**Computed mean nearest-neighbour distance, Fermi velocity and density of selected crystals that contain silicon**

For 12 crystals that contain silicon, the mean nearest-neighbour distance, Fermi velocity and density were calculated with SIESTA 5.4.2 at the RPBE level. The results are given in the table. The mean atomic mass is not a result of the calculations but follows directly from the chemical formula.

| crystal | structure | mean nearest-neighbour distance (Å) | mean Fermi velocity (×10⁵ m/s) | density (g/cm³) | mean atomic mass (u) |
|---|---|---|---|---|---|
| La2CdSi | Amm2 | 3.04 | 1.97 | 5.8 | 104.58 |
| ZrTaSi2 | Pmmm | 2.68 | 5.72 | 7.9 | 82.09 |
| ZrHfSi2 | Pmmm | 2.73 | 4.16 | 7.3 | 81.47 |
| MoSiGe | I4mm | 2.66 | 4.12 | 7.3 | 65.55 |
| ZrNbSi2 | Pmmm | 2.69 | 5.15 | 5.8 | 60.08 |
| Ti2SiGe | C2/m | 2.64 | 3.19 | 5.1 | 49.11 |
| ZrTiSi2 | Pmmm | 2.72 | 4.12 | 4.8 | 48.82 |
| NiSi | CsCl type | 2.48 | 6.77 | 6.1 | 43.39 |
| NiSi | rock salt | 2.40 | 7.69 | 5.2 | 43.39 |
| NiSi | NiAs type | 2.38 | 6.72 | 5.4 | 43.39 |
| CoSi2 | fluorite | 2.34 | 7.17 | 4.9 | 38.37 |
| CaSi | Cmcm | 2.79 | 3.81 | 2.3 | 34.08 |

- The highest Fermi velocity in the table is found for NiSi (rock salt) (7.69 ×10⁵ m/s), and the lowest for La2CdSi (1.97 ×10⁵ m/s).
- A higher Fermi velocity is, in most cases, accompanied by a smaller mean nearest-neighbour distance.
- A departure from this tendency is seen for ZrHfSi2 and Ti2SiGe. Although the Fermi velocity of ZrHfSi2 (4.16 ×10⁵ m/s) is higher than that of Ti2SiGe (3.19 ×10⁵ m/s), its mean nearest-neighbour distance is larger, at 2.73 Å against 2.64 Å.
- For ZrNbSi2 relative to MoSiGe, too, the tendency is not observed. With 5.15 ×10⁵ m/s against 4.12 ×10⁵ m/s, the Fermi velocity of ZrNbSi2 is higher, whereas its mean nearest-neighbour distance of 2.69 Å is larger than the value of 2.66 Å found for MoSiGe.